### Calculated change in volume per atom and distance to the site's neighbours of point defects in crystals that contain thallium

Calculations with MACE-MPA-0, carried out in MACE 0.3.16, provided the change in volume per atom and distance to the site's neighbours of the 10 point defects in crystals that contain thallium given in the table.

```
crystal      crystal structure                                                              defect  change in volume (%)  mean distance to neighbours (Å)
RbTlO                   P4/nmm                                           P-doped, cell of 24 atoms                 −5.89                           2.7574
TlW6O18                   P6mm                                          Mn-doped, cell of 25 atoms                 −2.58                           1.9309
TlCu2Te2                I4/mmm                                          Ni-doped, cell of 25 atoms                 −0.61                           2.7220
LiTlPd2                 I4/mmm                                          In-doped, cell of 32 atoms                 −0.42                           2.8443
Y3TlC                    Pm-3m                                          In-doped, cell of 40 atoms                 −0.05                           3.4640
SrTl                    P4/mmm  K-doped, +2.4% biaxial strain in the (001) plane, cell of 32 atoms                  0.30                           3.8358
NbTl3S4                  I-43m                                                            8.33% Hg                  1.27                           3.3957
Tl3SbTe3                   R3m                                                            16.7% Zn                  2.41                           3.9448
NaTlO2                    R-3m                                          Cl-doped, cell of 28 atoms                  4.46                           2.7004
Cs2Tl2Cl3F3                R3m                                          Si-doped, cell of 30 atoms                  8.37                           2.1843
```

Within this set, the changes in volume per atom and distances to the site's neighbours show no evident correlation.